## Results for crystals of space group Pna2_1: band gaps

The table lists band gaps for 8 crystals of space group Pna2_1, calculated with r2SCAN in VASP. The calculations start from structures that had previously been relaxed with PBE. The mean atomic mass is not a result of the calculations, but follows directly from the chemical formula.

```
crystal,mean atomic mass (u),band gap (eV)
SiO2,20.03,6.25
MgSiN2,20.10,4.60
RbAlO2,36.11,4.44
ZnSiN2,30.37,3.69
InAlN2,42.45,1.94
MgSiSb2,73.98,0.99
GaInN2,53.14,0.84
TiWC,81.24,0.00
```

Of all the entries, SiO2 reaches the largest band gap and TiWC the smallest, with 6.25 eV and 0.00 eV respectively. There is a general tendency for a higher mean atomic mass to go with a smaller band gap. A departure from this pattern is seen for RbAlO2 and ZnSiN2. Their mean atomic masses are 36.11 u and 30.37 u, so RbAlO2 has the higher mean atomic mass, but the band gaps are 4.44 eV and 3.69 eV, so the band gap of RbAlO2 is larger. The 4 crystals that contain silicon have a mean band gap of 3.88 eV, compared with 1.81 eV for the others.